The table below lists the maximum gap near the Fermi level and outward shift of the neighbours of 14 point defects in crystals that contain arsenic, all of which I calculated with PBE in GPAW 26.7.0.

| crystal | crystal structure | defect | max. gap near the Fermi level (eV) | mean outward shift of neighbours (Å) |
|---|---|---|---|---|
| Al2Ga3As5 | Imm2 | As vacancy (site 2 of 3), cell of 29 atoms | 0.3 | −0.231 |
| Na2LiGaAs2 | Cmce | As vacancy (site 2 of 2), cell of 23 atoms | 0.4 | −0.074 |
| Ba3AlAs3 | Cmce | As-on-Al antisite, cell of 28 atoms | 0.4 | 0.121 |
| Al5AsP4 | I-4 | Al-on-As antisite, cell of 40 atoms | 0.4 | 0.105 |
| Ga3AlAs4 | P3m1 | Al-on-Ga antisite (site 2 of 3), cell of 32 atoms | 0.5 | −0.012 |
| Al3As2P | Cm | As vacancy (site 3 of 4), cell of 35 atoms | 0.6 | −0.261 |
| AlGa2As3 | I-4m2 | Al-on-Ga antisite, cell of 54 atoms | 0.7 | −0.012 |
| GaAlAs2 | Pmc2_1 | Al vacancy, cell of 31 atoms | 0.7 | −0.238 |
| AlInAsP | R3m | Al vacancy, cell of 27 atoms | 0.7 | −0.111 |
| CaBe2As2 | P-3m1 | As vacancy, cell of 44 atoms | 0.9 | 0.021 |
| Li3As | Fm-3m | Li vacancy (next to 4 As and 4 Li), cell of 63 atoms | 1.2 | −0.426 |
| Al5GaAs6 | Pmm2 | Al vacancy (site 3 of 3), cell of 23 atoms | 1.3 | 0.248 |
| Al2AsP | P3m1 | P-on-As antisite, cell of 36 atoms | 1.7 | −0.064 |
| B6As | R-3m | B-on-As antisite, cell of 28 atoms | 2.6 | −0.125 |

I find no clear connection between outward shift of the neighbours and maximum gap near the Fermi level among these crystals. The largest outward shift of the neighbours in the table belongs to the Al vacancy in Al5GaAs6 (0.248 Å), the smallest to the Li vacancy in Li3As (−0.426 Å).